The following table covers 11 crystals of space group R-3m that contain oxygen and gives their minimum direct gap and birefringence as calculated with r2SCAN in the unnamed code.

```
crystal   minimum direct gap (eV)  birefringence, extraordinary less ordinary index
Ca3Ta2O8                     4.80                                             0.039
Sr3Ta2O8                     4.89                                             0.033
Ba3Ta2O8                     5.28                                             0.031
Sr3V2O8                      4.25                                             0.012
Ba3P2O8                      5.96                                            −0.006
LiAlO2                       7.60                                            −0.048
YAuO2                        3.02                                            −0.108
Ba2CuO2F                     2.55                                            −0.136
LaCuO2                       2.75                                            −0.137
GaCuO2                       2.19                                            −0.308
AlCuO2                       2.86                                            −0.358
```

Ca3Ta2O8 has the highest birefringence in the table, at 0.039, and AlCuO2 the lowest, at -0.358. In general, where the birefringence is higher, the minimum direct gap is larger too. One exception is Ca3Ta2O8 compared with LiAlO2. Its birefringence is higher (0.039 against -0.048), while its minimum direct gap is smaller (4.80 eV against 7.60 eV). Replacing one element by the next in its group lowers the birefringence each time: Ca3Ta2O8 0.039, Sr3Ta2O8 0.033, Ba3Ta2O8 0.031.